Calculated volume per atom and formation energy of crystals that contain selenium

The following table holds results for 15 crystals that contain selenium, namely their volume per atom and formation energy. These were computed with r2SCAN+rVV10 in VASP 6.6.1. The mean atomic mass in the table is not a result of the calculations. It follows directly from the chemical formula.

| crystal | mean atomic mass (u) | volume per atom (Å³) | formation energy (eV/atom) |
|---|---|---|---|
| Se2C (CdI2 type) | 56.65 | 16.8 | 1.4388 |
| CrSe2 (Fd-3m) | 69.98 | 20.8 | -0.6163 |
| W2TeSe2S (Pm) | 114.21 | 21.3 | -0.5379 |
| Mo4Te3Se3S2 (P3m1) | 88.97 | 21.7 | -0.6098 |
| CrCu2Se4 (P-42m) | 70.71 | 22.3 | -0.2819 |
| Ge2SeS (P2_1/c) | 64.07 | 22.4 | -0.2648 |
| ZrPtSe4 (P-3m1) | 100.36 | 23.6 | -1.0077 |
| MoSn2Se3S3 (Cm) | 74.05 | 23.7 | -0.4783 |
| CdGeSe2 (P4mm) | 85.75 | 23.9 | -0.0845 |
| Sn4Te2Se3S2O (Pm) | 87.26 | 25.5 | -0.4393 |
| Ge3Te2Se (P3m1) | 92.01 | 25.6 | -0.0809 |
| Hf2TeSe2S (Pm) | 112.43 | 26.4 | -1.4813 |
| HgPbSe2 (Cm) | 141.43 | 29.1 | -0.3098 |
| Sn3Te2Se (P-3m1) | 115.05 | 30.1 | -0.3280 |
| CdPbTeSe (P3m1) | 131.55 | 37.2 | -0.4374 |

As a general tendency, the volume per atom and the mean atomic mass rise together: crystals whose volume per atom is larger usually have a higher mean atomic mass. This does not hold for CdGeSe2 and W2TeSe2S. Although CdGeSe2 has the larger volume per atom of the two (23.9 Å³ against 21.3 Å³), its mean atomic mass is lower, at 85.75 u against 114.21 u.

Another case that does not follow the tendency is MoSn2Se3S3 compared with Mo4Te3Se3S2. With 23.7 Å³, MoSn2Se3S3 has the larger volume per atom of the two, against 21.7 Å³ for Mo4Te3Se3S2, but its mean atomic mass of 74.05 u is lower than the 88.97 u found for Mo4Te3Se3S2. At 37.2 Å³, the volume per atom of CdPbTeSe is the largest in this set, while Se2C has the smallest volume per atom, 16.8 Å³.